# Elemental crystals compared by mean nearest-neighbour distance, Fermi velocity and density

This table brings together 14 elemental crystals and their mean nearest-neighbour distance, Fermi velocity and density. The numbers come from r2SCAN-L calculations run in VASP.

\begin{tabular}{lrrr}
\hline
crystal & mean nearest-neighbour distance (Å) & mean Fermi velocity (×10⁵ m/s) & density (g/cm³) \\
\hline
Ru (Fmm2) & 2.60 & 5.5 & 12.1 \\
Ru (bcc) & 2.64 & 3.5 & 11.8 \\
Rh (bcc) & 2.66 & 3.7 & 11.8 \\
Ir (P4\_2/mnm) & 2.68 & 3.5 & 21.6 \\
Rh (fcc) & 2.71 & 5.8 & 12.2 \\
Ir (hcp) & 2.74 & 5.0 & 21.8 \\
Mo (bcc) & 2.74 & 7.8 & 10.1 \\
Mo (hcp) & 2.75 & 5.0 & 9.9 \\
Mo (fcc) & 2.83 & 5.2 & 9.9 \\
Ag (bcc) & 2.85 & 14.0 & 10.0 \\
Ti (hcp) & 2.87 & 2.7 & 4.6 \\
Li (R-3m) & 2.99 & 7.8 & 0.6 \\
Li (fcc) & 3.00 & 8.1 & 0.6 \\
Sn (I4\_1/amd) & 3.06 & 12.2 & 7.0 \\
\hline
\end{tabular}

Ir (hcp) and Mo (hcp) are almost twins in mean nearest-neighbour distance (2.74 Å and 2.75 Å) but not in density, where they reach 21.8 g/cm³ and 9.9 g/cm³. As a rule of thumb, the density tends to be lower where the mean nearest-neighbour distance is larger. There are exceptions. Not every crystal fits, though. Ir (hcp) has a larger mean nearest-neighbour distance than Ru (bcc) (2.74 Å against 2.64 Å), yet a higher density (21.8 g/cm³ against 11.8 g/cm³).